Below are calculated values of formation energy, maximum zone-centre phonon frequency without LO shift and mean nearest-neighbour distance for 11 crystals of space group P2_13. The calculations used PET-OMat-S in UPET.

```
crystal  formation energy (eV/atom)  max. phonon at Γ, no LO shift (cm⁻¹)  mean nearest-neighbour distance (Å)
RuGe                        -0.2500                                 287.3                                2.458
AlCo                        -0.4193                                 398.9                                2.384
CoGe                        -0.2107                                 281.5                                2.379
BaPtBi                      -0.7105                                 142.3                                2.915
MoGe                        -0.1161                                 297.4                                2.518
AuSnSb                      -0.1308                                 146.6                                2.797
PtGe                        -0.2875                                 171.3                                2.593
CoSi                        -0.6134                                 427.1                                2.306
RuSi                        -0.6195                                 429.7                                2.383
FeSi                        -0.5147                                 467.5                                2.266
GaFe                        -0.0589                                 280.8                                2.431
```

The mean nearest-neighbour distance is largest for BaPtBi, with 2.915 Å. It is smallest for FeSi, with 2.266 Å. A higher maximum zone-centre phonon frequency without LO shift usually goes with a smaller mean nearest-neighbour distance here. This is a tendency, not a strict rule. AlCo and CoGe do not fit the tendency. The maximum zone-centre phonon frequency without LO shift is 398.9 cm⁻¹ for AlCo and 281.5 cm⁻¹ for CoGe. The mean nearest-neighbour distance is 2.384 Å for AlCo and 2.379 Å for CoGe, so the mean nearest-neighbour distance of AlCo is larger.